## Surface energy and net spin moment per atom of films with (001) faces

The table below lists the surface energy and net spin moment per atom of 8 films with (001) faces, as calculated with PBEsol in Quantum ESPRESSO 7.5.

| crystal | crystal structure | film | surface energy (J/m²) | net moment per atom (μB) |
|---|---|---|---|---|
| MnFe2Ni3(001) | P2/m | 12.2 Å | 2.510 | 1.667 |
| VCr2As2I2(001) | C2/m | 6.1 Å | 0.100 | 1.281 |
| YCrO3(001) | Pnma | 5.2 Å | 1.597 | 0.600 |
| Fe4B3(001) | C2/c | 7.4 Å | 3.814 | 0.906 |
| Fe(001) | bcc | 12.6 Å | 2.990 | 2.398 |
| TiCr2S4(001) | C2/m | 15.8 Å | 0.434 | 0.550 |
| MnO2(001) | Pnma | 7.0 Å | 0.722 | 1.000 |
| Nb2CrCN2(001) | Immm | 13.8 Å | 2.024 | 0.379 |

For this set of crystals, knowing the surface energy gives little indication of the net spin moment per atom.